Calculated values of surface energy and mean nearest-neighbour distance for films that contain barium

Calculations with MACE-MPA-0 in MACE supply the surface energy and mean nearest-neighbour distance of 14 films that contain barium, and the table collects the results.

```
crystal          crystal structure    film  surface energy (J/m²)  mean nearest-neighbour distance (Å)
BaRu2P2(101)                I4/mmm  11.4 Å                    1.3                               2.5184
BaSr2O3(10-10)               P-3m1  12.8 Å                    1.2                               2.4643
Ba2LaNbO6(010)                C2/m   9.1 Å                    1.1                               2.1829
BaSrHfTiO6(100)                I-4   8.5 Å                    1.1                               2.0791
Ba2FeBiO6(110)               Fm-3m   5.8 Å                    1.0                               2.0467
Ba2Sn3O8(110)                 C2/m  11.4 Å                    0.8                               2.1469
Ba2Cu3O5(100)                 Cmmm   5.9 Å                    0.6                               2.0382
BaPbO3(100)                 I4/mcm   6.0 Å                    0.6                               2.2350
Ba2SrSi6(010)                 C2/m   4.0 Å                    0.6                               2.6226
BaCuO2(001)                   Cmcm   4.0 Å                    0.6                               2.0593
BaScGa8(010)                  C2/m   6.9 Å                    0.6                               2.7125
Ba2MgAs2(100)               Cmc2_1   4.5 Å                    0.5                               2.8060
BaMoO4(001)                 I4_1/a  12.6 Å                    0.4                               1.9672
BaAu2PbO4(010)                C2/m   7.6 Å                    0.3                               2.1014
```

Knowing the mean nearest-neighbour distance of a crystal in this table tells us little about its surface energy, since the two are not related in any evident way. The mean nearest-neighbour distance ranges from 1.9672 Å for BaMoO4(001) up to 2.8060 Å for Ba2MgAs2(100), so these two crystals mark the smallest and the largest mean nearest-neighbour distance in the table. A close similarity in mean nearest-neighbour distance does not guarantee one in surface energy. BaSrHfTiO6(100) (2.0791 Å) and BaCuO2(001) (2.0593 Å) are a case in point, with a surface energy of 1.1 J/m² and 0.6 J/m².